Below are volume per atom, density, band gap and formation energy for 10 crystals of space group C2/c that contain nitrogen. These are calculated values, obtained with PBEsol in VASP.

```
crystal,volume per atom (Å³),density (g/cm³),band gap (eV),formation energy (eV/atom)
SrTe2C2N2,23.0,4.1,2.19,-0.11
SrC2S2N2,18.6,2.6,3.69,-0.47
YIn2N3,13.2,7.6,0.96,-0.54
Zn3Al2N4,13.9,4.1,1.27,-0.57
YGa2N3,11.3,6.6,1.70,-0.68
HfNb2CN2,11.0,10.2,0.00,-1.29
Zr2CN,12.3,7.0,0.00,-1.50
YScAlN3,11.4,4.9,0.46,-1.58
Sc2AlN3,10.3,4.3,0.42,-1.75
Zr2HfN3,11.6,9.6,0.00,-1.98
```

Of all crystals listed, SrTe2C2N2 has the highest formation energy (-0.11 eV/atom) and Zr2HfN3 the lowest (-1.98 eV/atom). Where the formation energy is higher, the band gap is mostly larger too. The tendency does not hold for YIn2N3 and YGa2N3. Here YIn2N3 has the higher formation energy, -0.54 eV/atom against -0.68 eV/atom, but a smaller band gap, 0.96 eV against 1.70 eV.

Measured band gaps are usually larger than those from PBEsol.